**Calculated elastic constant C11, density and elastic constant C12, crystals that contain nitrogen**

8 crystals that contain nitrogen, each with its elastic constant C11, density and elastic constant C12. The numbers come from my PET-MAD-S 1.6 calculations in UPET 0.3.1.

| crystal | C11 (GPa) | density (g/cm³) | C12 (GPa) |
|---|---|---|---|
| GaB4N5 (R3m) | 635 | 4.4 | 129.91 |
| ScVN2 (R-3m) | 467 | 5.3 | 152.15 |
| ScInN2 (P-3m1) | 386 | 6.5 | 108.85 |
| Al6SbN5 (P3m1) | 281 | 3.8 | 95.78 |
| In4AsN3 (P-43m) | 140 | 6.5 | 88.20 |
| Al5As2P2N (R3m) | 125 | 3.1 | 80.11 |
| In2SbN (P-4m2) | 90 | 6.4 | 63.85 |
| YSc3N (Pm-3m) | 74 | 4.0 | 76.11 |

Averaged over the 3 crystals that contain indium, the density is 6.5 g/cm³. For the others it is 4.1 g/cm³. There is no obvious link between the density and the elastic constant C11 in these data.